## Calculated basal-plane Drude plasma energy, basal-plane product of resistivity and mean free path, mean nearest-neighbour distance and lattice parameter c for crystals of the WC type

We calculated the basal-plane Drude plasma energy, basal-plane product of resistivity and mean free path, mean nearest-neighbour distance and lattice parameter c of 9 crystals of the WC type with PBE, using GPAW, and collected the results in the table below.

```
crystal  basal-plane Drude plasma energy (eV)  basal-plane product of resistivity and mean free path (×10⁻¹⁶ Ω m²)  mean nearest-neighbour distance (Å)  c (Å)
LiRh                                    8.475                                                                4.981                               2.6731  4.377
LiPt                                    7.936                                                                7.232                               2.6617  4.265
CuPt                                    7.572                                                                6.865                               2.6921  4.366
LiPd                                    6.884                                                                8.989                               2.6431  4.183
CoCu                                    6.722                                                                5.889                               2.5033  4.260
CuIr                                    6.664                                                                6.000                               2.6711  4.353
AlCu                                    6.371                                                               12.472                               2.5987  4.067
NiCu                                    5.654                                                                5.892                               2.5098  4.175
MoC                                     4.322                                                               15.531                               2.1957  2.824
```

A larger mean nearest-neighbour distance was, as a rule, accompanied by a larger lattice parameter c. Against this tendency, the mean nearest-neighbour distance of AlCu (2.5987 Å) exceeded that of CoCu (2.5033 Å), while the lattice parameter c of AlCu, at 4.067 Å, was smaller than that of CoCu, at 4.260 Å. Among these crystals, the mean nearest-neighbour distance was largest for CuPt, with 2.6921 Å, and smallest for MoC, with 2.1957 Å.